**Calculated values of formation energy and effective hole mass: crystals of space group R3m**

Listed here are 14 crystals of space group R3m together with their formation energy and effective hole mass, as calculated in VASP 6.6.1 at the r2SCAN level.

```
crystal,formation energy (eV/atom),hole mass (mₑ)
AlInAs2,-0.487,0.166
Al3GaSb3As,-0.305,0.193
Ga5As2P3,-0.486,0.203
Zn2Hg2SeS3,-0.527,0.216
Zn5Te3Se2,-0.650,0.257
Al4B3As6N,-0.223,0.303
Al2B3As5,-0.101,0.307
Al3B2As2P3,-0.313,0.350
MgHgS2,-0.915,0.353
Zn5Se2S3,-0.916,0.417
Zn7Se3S4,-0.912,0.423
KTaS3,-1.198,0.674
ZrHf2SnO8,-3.259,0.897
K2IBrO6,-0.904,1.021
```

Where the effective hole mass is larger, the formation energy is usually lower, although the relation is not strict. Al2B3As5 does not follow this pattern: its effective hole mass is larger than that of AlInAs2 (0.307 mₑ against 0.166 mₑ), yet its formation energy is higher (−0.101 eV/atom against −0.487 eV/atom). Al2B3As5 has the highest formation energy in the table, at −0.101 eV/atom, while ZrHf2SnO8 has the lowest, at −3.259 eV/atom.